The table below collects the mean nearest-neighbour distance and surface energy of 16 films with (110) faces that contain tin, all of which were calculated at the PET-MAD-S 1.6 level with UPET.

| crystal | crystal structure | film | mean nearest-neighbour distance (Å) | surface energy (J/m²) |
|---|---|---|---|---|
| Ni2AgSn(110) | Heusler | 6.5 Å | 2.60 | 1.2 |
| MgCuSn(110) | half-Heusler | 8.7 Å | 2.63 | 1.1 |
| LiMgPdSn(110) | F-43m | 6.8 Å | 2.71 | 0.9 |
| LiAg2Sn(110) | Heusler | 4.6 Å | 2.78 | 0.6 |
| SnS2(110) | I-42d | 11.7 Å | 2.36 | 0.6 |
| Sn(110) | I4_1/amd | 6.3 Å | 2.99 | 0.6 |
| ZnSnSb2(110) | I-42d | 6.7 Å | 2.67 | 0.6 |
| SnP(110) | I4mm | 10.8 Å | 2.60 | 0.5 |
| HfSnS4(110) | Imma | 10.3 Å | 2.49 | 0.5 |
| AuSn3(110) | P4/mmm | 8.4 Å | 2.81 | 0.5 |
| LiMgSn(110) | half-Heusler | 4.5 Å | 2.79 | 0.5 |
| SnPbO2(110) | Imma | 3.9 Å | 2.12 | 0.5 |
| ZrSnSe4(110) | Imma | 10.9 Å | 2.59 | 0.4 |
| WSnTe2S2(110) | Imm2 | 16.1 Å | 2.54 | 0.3 |
| PtSnTe4(110) | Imma | 8.5 Å | 2.70 | 0.3 |
| SnPb4Se5(110) | I4/mmm | 9.1 Å | 2.98 | 0.3 |

The mean nearest-neighbour distance spans the range from 2.12 Å for SnPbO2(110) to 2.99 Å for Sn(110). The mean nearest-neighbour distances do not follow the surface energies in any recognisable way across these crystals.